On the bulk moduli of crystals that contain nitrogen

We consider here 15 crystals that contain nitrogen, whose bulk moduli were computed with PET-OMat-S in UPET and are listed in the table that follows. The mean atomic mass is not a result of the calculations but follows directly from the chemical formula.

```
crystal      structure  bulk modulus (GPa)  mean atomic mass (u)
Hf8N5            P-4m2                 196                115.23
Mn6PtOsN2       P4/mmm                 131                 74.30
Zr2HfCN2         P-3m1                 229                 66.83
ZrHfMo2N4           C2                 277                 64.71
HfNb2VN4          P2/m                 269                 58.91
Zr6HfRuN8         P2/m                 240                 58.69
AlGaSbN           Pmm2                  67                 58.12
NbMo5N6          P-3m1                 335                 54.72
ScInPN            P3m1                  88                 51.19
Fe14CoNiN4      I4/mmm                 140                 47.77
In4B4AsP3N4       P3m1                 118                 45.40
NbCrN2            R-3m                 288                 43.23
MgSnN2           P-4m2                 121                 42.76
Ti2NbVCr2N6      P-3m1                 257                 35.63
Sc2AlN3           C2/m                 209                 26.49
```

The bulk modulus is highest for NbMo5N6, with 335 GPa, and lowest for AlGaSbN, with 67 GPa. The mean atomic mass does not appear to follow the bulk modulus in any consistent way here.